Here are 11 films with (001) faces. For each one the table gives the work function, density of states near the Fermi level and surface energy. These are calculated values, from LDA runs in GPAW 26.7.0.

| crystal | crystal structure | film | work function (eV) | DOS within 0.2 eV of the Fermi level (states/eV per atom) | surface energy (J/m²) |
|---|---|---|---|---|---|
| LiZn(001) | Fd-3m | 7.4 Å | 3.5 | 0.49 | 1.1 |
| Nb(001) | bcc | 4.9 Å | 3.9 | 0.90 | 2.6 |
| PtMo(001) | Pmma | 9.8 Å | 5.4 | 0.88 | 2.7 |
| Al(001) | fcc | 10.0 Å | 4.4 | 0.47 | 1.1 |
| CoNiSi4(001) | C2/m | 6.4 Å | 5.2 | 0.41 | 2.1 |
| WSiGe(001) | Cmcm | 4.6 Å | 4.9 | 0.91 | 2.2 |
| CaGe(001) | Cmcm | 7.9 Å | 3.7 | 0.47 | 0.9 |
| Ta2VC3(001) | Immm | 4.6 Å | 4.5 | 0.71 | 4.1 |
| Ru(001) | fcc | 9.4 Å | 5.2 | 1.45 | 3.7 |
| CoB(001) | Pnma | 7.7 Å | 5.4 | 0.70 | 3.8 |
| AuSn2(001) | I4/mmm | 19.4 Å | 4.6 | 0.38 | 0.4 |

Ru(001) has the highest density of states near the Fermi level in the table, at 1.45 states/eV per atom. AuSn2(001) has the lowest density of states near the Fermi level, at 0.38 states/eV per atom. Here surface energy and density of states near the Fermi level mostly rise together. A higher surface energy usually comes with a higher density of states near the Fermi level. CoB(001) and WSiGe(001) break the pattern. With 3.8 J/m² against 2.2 J/m², CoB(001) has the higher surface energy. Its density of states near the Fermi level of 0.70 states/eV per atom is lower than the 0.91 states/eV per atom of WSiGe(001).